I've put the volume per atom and density of states near the Fermi level of 10 crystals of space group P3m1 that contain selenium into the table below. The figures come from rev-vdW-DF2 calculations run in VASP 6.6.1. Unlike the other values, the mean atomic mass does not depend on the calculations, only on the formula.

```
crystal      volume per atom (Å³)  DOS within 0.2 eV of the Fermi level (states/eV per atom)  mean atomic mass (u)
TiNbTeSe3                  22.620                                                      0.873                  84.2
TiReSe2S2                  19.561                                                      0.784                  76.0
NbReSe3S                   20.339                                                      0.783                  91.3
NbMoSe2S2                  19.944                                                      0.479                  68.5
V2Te3Se                    23.936                                                      0.478                  93.9
TiPt2Te3Se3                23.670                                                      0.460                 117.5
TiMoTe3Se                  24.896                                                      0.370                 100.9
Pt3TeSe5                   21.267                                                      0.362                 123.1
Zr2Te2SeS                  26.920                                                      0.221                  91.4
Hf2Te2SeS                  26.657                                                      0.199                 120.5
```

Broadly, the larger the volume per atom, the lower the density of states near the Fermi level, though the rule is not strict. TiNbTeSe3 has a larger volume per atom than NbMoSe2S2 (22.620 Å³ against 19.944 Å³), but its density of states near the Fermi level, 0.873 states/eV per atom, is higher than that of NbMoSe2S2, 0.479 states/eV per atom.